## Crystals of space group Pmm2 compared by volume per atom and maximum atomic spin moment

Values: volume per atom and maximum atomic spin moment of 7 crystals of space group Pmm2, obtained from PBEsol calculations run in GPAW.

```
crystal,volume per atom (Å³),max. spin moment of an atom (μB)
TiTlSeO,22.2,0.1
CoNiRu2,12.0,1.3
RbTiSeO,24.7,0.7
BaVSO2,16.9,0.7
CoCu3,11.2,1.4
FeCoNi2,10.7,2.7
Co2NiAg,12.1,1.7
```

- RbTiSeO has the largest volume per atom in the table, 24.7 Å³, and FeCoNi2 the smallest, 10.7 Å³.
- In most pairs of crystals, the one with the larger maximum atomic spin moment has the smaller volume per atom.
- The trend fails for RbTiSeO against TiTlSeO. With the larger maximum atomic spin moment (0.7 μB against 0.1 μB), RbTiSeO has the larger volume per atom (24.7 Å³ against 22.2 Å³).
- The 3 crystals that contain oxygen have a mean volume per atom of 21.3 Å³, the others one of 11.5 Å³.